## A comparison of crystals that contain silver by density of states near the Fermi level and Fermi velocity

For this report I calculated the density of states near the Fermi level and Fermi velocity of 10 crystals that contain silver with r2SCAN, using VASP, and the results are collected in the table. Before these calculations, I had relaxed the crystal structures with LDA. I did not calculate the mean atomic mass, since it can be worked out from the chemical formula alone.

```json
[
  {"crystal": "Ag3Bi (Cu3Au type)", "DOS within 0.2 eV of the Fermi level (states/eV per atom)": 0.28, "mean atomic mass (u)": 133.15, "mean Fermi velocity (×10⁵ m/s)": 11.401},
  {"crystal": "CoAg (WC type)", "DOS within 0.2 eV of the Fermi level (states/eV per atom)": 0.49, "mean atomic mass (u)": 83.40, "mean Fermi velocity (×10⁵ m/s)": 5.628},
  {"crystal": "MgAg2 (Immm)", "DOS within 0.2 eV of the Fermi level (states/eV per atom)": 0.28, "mean atomic mass (u)": 80.02, "mean Fermi velocity (×10⁵ m/s)": 13.025},
  {"crystal": "AgAuSb2 (Cmmm)", "DOS within 0.2 eV of the Fermi level (states/eV per atom)": 0.37, "mean atomic mass (u)": 137.09, "mean Fermi velocity (×10⁵ m/s)": 12.958},
  {"crystal": "Al2CuAg (P4mm)", "DOS within 0.2 eV of the Fermi level (states/eV per atom)": 0.34, "mean atomic mass (u)": 56.34, "mean Fermi velocity (×10⁵ m/s)": 8.804},
  {"crystal": "AgAuPd2 (Cmmm)", "DOS within 0.2 eV of the Fermi level (states/eV per atom)": 0.48, "mean atomic mass (u)": 129.42, "mean Fermi velocity (×10⁵ m/s)": 6.700},
  {"crystal": "Ti2Ag (I4/mmm)", "DOS within 0.2 eV of the Fermi level (states/eV per atom)": 0.61, "mean atomic mass (u)": 67.87, "mean Fermi velocity (×10⁵ m/s)": 3.801},
  {"crystal": "Al2AgAu (Cmmm)", "DOS within 0.2 eV of the Fermi level (states/eV per atom)": 0.25, "mean atomic mass (u)": 89.70, "mean Fermi velocity (×10⁵ m/s)": 9.376},
  {"crystal": "In2AgAu (Cmmm)", "DOS within 0.2 eV of the Fermi level (states/eV per atom)": 0.26, "mean atomic mass (u)": 133.62, "mean Fermi velocity (×10⁵ m/s)": 11.082},
  {"crystal": "Ag3Bi (P-6m2)", "DOS within 0.2 eV of the Fermi level (states/eV per atom)": 0.35, "mean atomic mass (u)": 133.15, "mean Fermi velocity (×10⁵ m/s)": 9.365}
]
```

At the top of the range for Fermi velocity is MgAg2 with 13.025 ×10⁵ m/s, and at the bottom is Ti2Ag with 3.801 ×10⁵ m/s. When I compared the density of states near the Fermi level with the Fermi velocity, a higher density of states near the Fermi level was most of the time linked to a lower Fermi velocity. An example that breaks the pattern is AgAuSb2 compared with Al2AgAu. Its density of states near the Fermi level (0.37 states/eV per atom) is higher than that of Al2AgAu (0.25 states/eV per atom), and still its Fermi velocity (12.958 ×10⁵ m/s) is higher than the 9.376 ×10⁵ m/s of Al2AgAu.